# Crystals of space group C2: band gap, formation energy, density and volume per atom

The table lists 10 crystals of space group C2 with their band gap, formation energy, density and volume per atom, calculated with PBEsol in the unnamed plane-wave code. The band gaps obtained with PBEsol are usually underestimated relative to measurement.

| crystal | band gap (eV) | formation energy (eV/atom) | density (g/cm³) | volume per atom (Å³) |
|---|---|---|---|---|
| Si6Ge7Sn | 0.5 | 0.028 | 4.266 | 22.121 |
| InPSe2S2 | 1.6 | −0.314 | 3.976 | 25.603 |
| ZrPtSi2Ge2 | 0.0 | −0.285 | 8.359 | 16.149 |
| ZrPdSi2Ge2 | 0.0 | −0.302 | 6.855 | 16.113 |
| ZrNiSi2Ge2 | 0.0 | −0.188 | 6.313 | 15.403 |
| SiGe3O8 | 3.7 | −1.946 | 3.512 | 14.736 |
| Cu3Si2GeP6 | 0.0 | −0.142 | 3.963 | 17.645 |
| Cu4AuSn | 0.0 | −0.019 | 11.287 | 13.974 |
| TiWSi2Ge2 | 0.0 | −0.358 | 8.341 | 14.372 |
| FePdSnPb3 | 0.0 | 0.015 | 11.558 | 21.612 |

FePdSnPb3 has the highest density (11.558 g/cm³) and SiGe3O8 the lowest density (3.512 g/cm³). Crystals with a higher density mostly have a smaller band gap. Si6Ge7Sn and Cu3Si2GeP6 run against this. Si6Ge7Sn has the higher density (4.266 g/cm³ against 3.963 g/cm³), but its band gap, 0.5 eV, is larger than the 0.0 eV of Cu3Si2GeP6. In the series ZrNiSi2Ge2 6.313 g/cm³, ZrPdSi2Ge2 6.855 g/cm³, ZrPtSi2Ge2 8.359 g/cm³, one element is replaced by the next one down its group, and the density rises at each step.